## Computed mean nearest-neighbour distance and surface energy of films that contain platinum

Calculations with SevenNet-0 in SevenNet gave mean nearest-neighbour distance and surface energy for 7 films that contain platinum. The table collects the results.

| crystal | crystal structure | film | mean nearest-neighbour distance (Å) | surface energy (J/m²) |
|---|---|---|---|---|
| PtBi(10-10) | NiAs type | 11.3 Å | 2.82 | 0.5 |
| In2Pt(111) | antifluorite | 14.9 Å | 2.79 | 0.5 |
| PtIrSi2(001) | P2_1/m | 12.1 Å | 2.41 | 0.9 |
| LiPt2Sn(10-10) | P6_3/mmc | 11.7 Å | 2.66 | 1.0 |
| Al6CuPt2(100) | I4/mmm | 6.2 Å | 2.50 | 1.1 |
| NiPtSi2(010) | Pmc2_1 | 5.9 Å | 2.33 | 1.6 |
| PtRu5(010) | Pmmn | 6.4 Å | 2.47 | 3.2 |

At 2.82 Å, PtBi(10-10) has the largest mean nearest-neighbour distance in the table. At the other end stands NiPtSi2(010), with 2.33 Å. Where the mean nearest-neighbour distance is larger, the surface energy is usually lower. Compare Al6CuPt2(100) with PtIrSi2(001). The mean nearest-neighbour distance of Al6CuPt2(100) is larger: 2.50 Å against 2.41 Å. The surface energy of Al6CuPt2(100) is higher: 1.1 J/m² against 0.9 J/m².